Crystals that contain nickel compared by net spin moment per atom, transverse speed of sound and longitudinal speed of sound

Below you will find 6 crystals that contain nickel, each with its net spin moment per atom, transverse speed of sound and longitudinal speed of sound. These numbers were calculated, not measured: the method is r2SCAN, and the program is VASP 6.6.1.

| crystal | net moment per atom (μB) | transverse speed of sound (km/s) | longitudinal speed of sound (km/s) |
|---|---|---|---|
| CoNi3 (Cu3Au type) | 1.036 | 2.792 | 5.90 |
| NiPt (P4/mmm) | 0.631 | 2.513 | 4.80 |
| Ni3Au (Cu3Au type) | 0.490 | 2.380 | 4.83 |
| AlNi3 (Cu3Au type) | 0.222 | 3.603 | 6.59 |
| ScNi3 (Cu3Au type) | 0.166 | 3.261 | 6.00 |
| NiF2 (rutile) | 0.000 | 2.959 | 6.20 |

Crystals with a larger net spin moment per atom mostly have a lower longitudinal speed of sound. CoNi3 and NiPt go against this. With 1.036 μB, CoNi3 has the larger net spin moment per atom (for NiPt it is 0.631 μB), but the longitudinal speed of sound of CoNi3, 5.90 km/s, is higher than that of NiPt, 4.80 km/s. Of all the crystals in the table, CoNi3 has the largest net spin moment per atom, 1.036 μB, and NiF2 has the smallest, 0.000 μB.